**Crystals of three elements with their calculated band gap, volume per atom and density**

This table gives calculated band gap, volume per atom and density for 9 crystals of three elements. The method is PBE+D3(BJ), and the calculations were done in CP2K 2026.2.

| crystal | band gap (eV) | volume per atom (Å³) | density (g/cm³) |
|---|---|---|---|
| AgAuTe (Fddd) | 0.00 | 26.2 | 9.13 |
| In6PN5 (P3m1) | 0.00 | 17.4 | 6.30 |
| CaAgAs (P-62m) | 0.00 | 20.9 | 5.92 |
| ZnCd2Te3 (I-4m2) | 0.84 | 32.9 | 5.66 |
| In4Sb3As (P-43m) | 0.00 | 33.7 | 5.54 |
| Ga2TeSe (P-3m1) | 0.46 | 27.7 | 5.19 |
| Cd2PCl (R3m) | 0.00 | 27.9 | 4.34 |
| Ga3InP4 (R3m) | 0.97 | 21.7 | 4.29 |
| Al2AsP (Cm) | 1.46 | 21.5 | 3.09 |

There is a broad trend in the table. A larger band gap tends to go with a lower density, though not in every case. ZnCd2Te3 and Cd2PCl go against this. Although ZnCd2Te3 has the larger band gap of the two (0.84 eV and 0.00 eV), its density of 5.66 g/cm³ is higher than the 4.34 g/cm³ of Cd2PCl. With PBE+D3(BJ), calculated band gaps tend to come out smaller than measured values.